Results for crystals that contain nickel: elastic constant C13, Poisson's ratio and elastic constant C44

The following table holds elastic constant C13, Poisson's ratio and elastic constant C44 of 11 crystals that contain nickel, as computed with SevenNet-0 in SevenNet.

```
crystal     structure  C13 (GPa)  Poisson's ratio  C44 (GPa)
Al3NiCu          P3m1       92.0           0.3755       29.4
Mn3Fe3Ni2        P4mm      241.0           0.3462      163.8
Co2Ni3Cu3        P4mm      155.2           0.3714       65.0
Fe5Ni2Pt3      P4/mmm      157.5           0.3565       75.8
Al5Ni3CuRu       P4mm      138.2           0.4022       46.0
CoNiRu2         P-6m2      157.3           0.3908       53.9
TaV2Co6Ni3       R-3m      147.3           0.3725       51.2
In7Ni4Sb          R3m       64.9           0.3810       21.9
FeNi2Pt          R-3m      142.8           0.3718       53.2
NiRu2           P-3m1      179.4           0.4416       16.9
NiCuRh           I4mm      199.5           0.3603      103.6
```

The table shows the elastic constant C44 mostly running against the Poisson's ratio: higher Poisson's ratio, lower elastic constant C44. Not every pair follows the pattern. For Al5Ni3CuRu and In7Ni4Sb, the Poisson's ratios are 0.4022 and 0.3810, so Al5Ni3CuRu has the higher Poisson's ratio, yet the elastic constants C44 are 46.0 GPa and 21.9 GPa, and the elastic constant C44 of Al5Ni3CuRu is the higher one. The Poisson's ratio spans from 0.3462 for Mn3Fe3Ni2 to 0.4416 for NiRu2.